Listed below are 14 point defects in crystals that contain magnesium with their gap between filled and empty levels and maximum shift of a host atom. These are calculated values, obtained with PBEsol in the unnamed plane-wave code.

| crystal | crystal structure | defect | gap between filled and empty levels (eV) | max. shift of a host atom (Å) |
|---|---|---|---|---|
| MgCr2O4 | I4_1/amd | Cr-on-Mg antisite, cell of 28 atoms | 0.000 | 0.064 |
| Mg3Sb2 | P-3m1 | Mg vacancy (6-fold site), cell of 44 atoms | 0.000 | 0.091 |
| MgPb5Se4S2 | P-1 | Pb vacancy (next to 6 Se), cell of 35 atoms | 0.000 | 0.184 |
| MgCdSeS | P3m1 | Mg vacancy, cell of 35 atoms | 0.000 | 0.141 |
| Mg6NiO8 | Fm-3m | Li interstitial, cell of 61 atoms | 0.098 | 0.261 |
| MgMn4O6 | P-1 | F interstitial, cell of 34 atoms | 0.426 | 1.054 |
| Mg2Zn3TeSe4 | R3m | Te-on-Se antisite (site 4 of 4), cell of 40 atoms | 0.575 | 0.153 |
| Mg2Zn3CdO6 | P3m1 | O vacancy (site 2 of 6), cell of 47 atoms | 0.766 | 0.201 |
| MgZnSe2 | R3m | Zn interstitial, cell of 29 atoms | 0.870 | 0.277 |
| MgZnCdTe3 | P3m1 | Te vacancy (next to 4 Mg), cell of 47 atoms | 1.011 | 0.565 |
| MgCd5Se6 | P3m1 | Se vacancy (site 3 of 6), cell of 47 atoms | 1.046 | 0.796 |
| MgF2 | P4_2/mnm | F interstitial, cell of 25 atoms | 1.288 | 0.906 |
| MgZnO2 | P-4m2 | O vacancy, cell of 31 atoms | 2.078 | 0.238 |
| Mg5Zn2O7 | C2/m | O vacancy (next to 5 Mg and 1 Zn), cell of 55 atoms | 2.091 | 0.445 |

At 1.054 Å, the maximum shift of a host atom of the F interstitial in MgMn4O6 is the largest in the table. That of the Cr-on-Mg antisite in MgCr2O4, at 0.064 Å, is the smallest. The maximum shift of a host atom and the gap between filled and empty levels tend to rise together: crystals with a larger maximum shift of a host atom mostly show a larger gap between filled and empty levels. This does not hold for the F interstitial in MgMn4O6 and the O vacancy in MgZnO2. The maximum shift of a host atom of the F interstitial in MgMn4O6 is larger, at 1.054 Å against 0.238 Å, but its gap between filled and empty levels is smaller, at 0.426 eV against 2.078 eV.